Crystals of space group Pmm2: mean nearest-neighbour distance and formation energy

In this section we compare 18 crystals of space group Pmm2. With PBEsol in the unnamed code, we calculate their mean nearest-neighbour distance and formation energy, which the table lists. The formula of each crystal fixes its mean atomic mass, so this column is not a result of the calculations.

| crystal | mean atomic mass (u) | mean nearest-neighbour distance (Å) | formation energy (eV/atom) |
|---|---|---|---|
| SiSn | 73 | 2.55 | 0.1502 |
| Cu3Ag3Sn2 | 94 | 2.73 | 0.0286 |
| Ge7Sn | 78 | 2.48 | 0.0232 |
| Zr3Cd2Ag3 | 103 | 2.90 | 0.0084 |
| AlGaBiN | 80 | 2.16 | −0.0941 |
| Al5InSb6 | 82 | 2.68 | −0.1081 |
| AlCu6Ge | 60 | 2.56 | −0.1175 |
| AlGa3Sb3P | 79 | 2.55 | −0.1676 |
| RbKAg8Te3Se3 | 100 | 2.79 | −0.2683 |
| Ba10Al10InBi | 89 | 3.15 | −0.3809 |
| Ba10Al10InSb | 85 | 3.14 | −0.3892 |
| Ni2PtSi2Ge | 74 | 2.32 | −0.4310 |
| Zr2TaMoSi4 | 71 | 2.59 | −0.4522 |
| Sr2InPS6 | 51 | 2.40 | −0.9942 |
| LaPt2SiGe | 126 | 2.62 | −1.0753 |
| HfNb3Se5O3 | 75 | 2.20 | −1.4507 |
| TiPbBi2O6 | 77 | 2.06 | −1.6582 |
| Sr4ZrHfTi2O12 | 45 | 2.06 | −3.2905 |

- As a rule, the table shows a larger mean nearest-neighbour distance for crystals whose mean atomic mass is higher.
- The trend breaks for AlGaBiN and AlCu6Ge. Although the mean atomic mass of AlGaBiN is higher (80 u, compared with 60 u for AlCu6Ge), the mean nearest-neighbour distance of AlGaBiN is smaller (2.16 Å, compared with 2.56 Å).
- The same happens with LaPt2SiGe and Ba10Al10InSb. LaPt2SiGe has the higher mean atomic mass, at 126 u compared with 85 u for Ba10Al10InSb, but its mean nearest-neighbour distance is smaller, at 2.62 Å against 3.14 Å.